For 14 crystals that contain cadmium, the table gives the band gap, formation energy, density of states near the Fermi level and mean nearest-neighbour distance as calculated with r2SCAN using VASP.

```json
[
  {"crystal": "Mg2Cd2TeS3 (Pmmm)", "band gap (eV)": 0.00, "formation energy (eV/atom)": -0.974, "DOS within 0.2 eV of the Fermi level (states/eV per atom)": 0.057, "mean nearest-neighbour distance (Å)": 2.7042},
  {"crystal": "CdCo3N (Pm-3m)", "band gap (eV)": 0.00, "formation energy (eV/atom)": 0.033, "DOS within 0.2 eV of the Fermi level (states/eV per atom)": 0.548, "mean nearest-neighbour distance (Å)": 2.0719},
  {"crystal": "MgCdCu2O4 (Pm)", "band gap (eV)": 0.00, "formation energy (eV/atom)": -1.256, "DOS within 0.2 eV of the Fermi level (states/eV per atom)": 0.334, "mean nearest-neighbour distance (Å)": 1.9746},
  {"crystal": "CdSnPb (Fmmm)", "band gap (eV)": 0.00, "formation energy (eV/atom)": 0.113, "DOS within 0.2 eV of the Fermi level (states/eV per atom)": 0.415, "mean nearest-neighbour distance (Å)": 3.1145},
  {"crystal": "Cd2TeSe (P4/mmm)", "band gap (eV)": 0.00, "formation energy (eV/atom)": -0.482, "DOS within 0.2 eV of the Fermi level (states/eV per atom)": 0.284, "mean nearest-neighbour distance (Å)": 2.9516},
  {"crystal": "Cd3Te2Se (P-6m2)", "band gap (eV)": 0.00, "formation energy (eV/atom)": -0.391, "DOS within 0.2 eV of the Fermi level (states/eV per atom)": 0.219, "mean nearest-neighbour distance (Å)": 2.9688},
  {"crystal": "Mg2TlCd (F-43m)", "band gap (eV)": 0.00, "formation energy (eV/atom)": 0.078, "DOS within 0.2 eV of the Fermi level (states/eV per atom)": 0.441, "mean nearest-neighbour distance (Å)": 3.1201},
  {"crystal": "Cd4Ag5 (I4/mmm)", "band gap (eV)": 0.00, "formation energy (eV/atom)": -0.048, "DOS within 0.2 eV of the Fermi level (states/eV per atom)": 0.268, "mean nearest-neighbour distance (Å)": 2.9126},
  {"crystal": "CdAu (NiAs type)", "band gap (eV)": 0.00, "formation energy (eV/atom)": -0.190, "DOS within 0.2 eV of the Fermi level (states/eV per atom)": 0.253, "mean nearest-neighbour distance (Å)": 2.7926},
  {"crystal": "ZrCd3 (I4/mmm)", "band gap (eV)": 0.00, "formation energy (eV/atom)": -0.088, "DOS within 0.2 eV of the Fermi level (states/eV per atom)": 0.435, "mean nearest-neighbour distance (Å)": 3.0323},
  {"crystal": "Cd3Te2S (I4/mmm)", "band gap (eV)": 0.00, "formation energy (eV/atom)": -0.453, "DOS within 0.2 eV of the Fermi level (states/eV per atom)": 0.175, "mean nearest-neighbour distance (Å)": 2.7931},
  {"crystal": "Nb2Cd3Sb4 (P-43m)", "band gap (eV)": 0.00, "formation energy (eV/atom)": 0.197, "DOS within 0.2 eV of the Fermi level (states/eV per atom)": 0.747, "mean nearest-neighbour distance (Å)": 2.7477},
  {"crystal": "Cd4HgO5 (I4/m)", "band gap (eV)": 0.00, "formation energy (eV/atom)": -1.056, "DOS within 0.2 eV of the Fermi level (states/eV per atom)": 0.139, "mean nearest-neighbour distance (Å)": 2.3363},
  {"crystal": "Cd3Bi2 (Pn-3m)", "band gap (eV)": 0.00, "formation energy (eV/atom)": 0.156, "DOS within 0.2 eV of the Fermi level (states/eV per atom)": 0.345, "mean nearest-neighbour distance (Å)": 3.0081}
]
```

As a rule, the density of states near the Fermi level is higher where the formation energy is higher, with some exceptions. Compared with MgCdCu2O4, Cd3Te2Se has the higher formation energy (−0.391 eV/atom against −1.256 eV/atom) and still the lower density of states near the Fermi level (0.219 states/eV per atom against 0.334 states/eV per atom). At 0.197 eV/atom, the formation energy of Nb2Cd3Sb4 is the highest in the table. That of MgCdCu2O4, at −1.256 eV/atom, is the lowest. Averaged over the 3 crystals that contain magnesium, the formation energy is −0.717 eV/atom, against −0.201 eV/atom for the rest.